# Computed minimum optical phonon frequency, maximum zone-centre phonon frequency without LO shift and Debye temperature for crystals that contain indium

For 7 crystals that contain indium, the minimum optical phonon frequency, maximum zone-centre phonon frequency without LO shift and Debye temperature were calculated with PBE+D4, using CP2K 2026.2, and are collected in the table.

| crystal | structure | min. optical phonon at Γ (cm⁻¹) | max. phonon at Γ, no LO shift (cm⁻¹) | elastic Debye temperature (K) |
|---|---|---|---|---|
| BaInIO2 | Cmcm | 53 | 527 | 195.3 |
| In3SbAsP | Cm | 41 | 304 | 230.8 |
| In3SbP2 | P3m1 | 32 | 312 | 237.7 |
| In4SbAsP2 | P-4m2 | 50 | 305 | 238.8 |
| In3AsP2 | I-4m2 | 50 | 318 | 268.6 |
| In3AsP2 | Imm2 | 54 | 325 | 268.7 |
| Al3InSb2As2 | Amm2 | 34 | 345 | 289.4 |

Al3InSb2As2 shows the highest Debye temperature of the table and BaInIO2 the lowest. No consistent tendency links the Debye temperature to the maximum zone-centre phonon frequency without LO shift among the listed crystals.